The table below lists the surface energy and band gap of 9 films that contain arsenic, which I calculated with LDA in VASP.

| crystal | crystal structure | film | surface energy (J/m²) | band gap (eV) |
|---|---|---|---|---|
| InPd2As(100) | Pmn2_1 | 7.1 Å | 1.278 | 0.00 |
| YVAs4(100) | Pmn2_1 | 3.5 Å | 1.042 | 0.00 |
| Cu3PdAs2(001) | P-4m2 | 5.9 Å | 1.000 | 0.00 |
| Al2Ga3As2P3(11-20) | R3m | 5.8 Å | 0.990 | 0.23 |
| Ga3AlAs4(010) | Cm | 6.0 Å | 0.787 | 0.78 |
| GaB2AsN2(010) | Cm | 7.5 Å | 0.590 | 1.03 |
| GaBSbAs(11-20) | R3m | 3.8 Å | 0.772 | 1.05 |
| GaInAsP(11-20) | R3m | 8.1 Å | 0.647 | 1.09 |
| Al3In2As3P2(11-20) | R3m | 8.1 Å | 0.785 | 1.10 |

Of the crystals in the table, InPd2As(100) has the highest surface energy (1.278 J/m²) and GaB2AsN2(010) the lowest (0.590 J/m²). If I compare two crystals from the table, the one with the higher surface energy more often than not has the smaller band gap. Not every pair fits. For Al3In2As3P2(11-20) and GaB2AsN2(010) the surface energy is 0.785 J/m² and 0.590 J/m², the band gap 1.10 eV and 1.03 eV, so Al3In2As3P2(11-20) has the larger band gap in spite of its higher surface energy. The 5 crystals that contain gallium have a mean surface energy of 0.757 J/m², the others one of 1.026 J/m².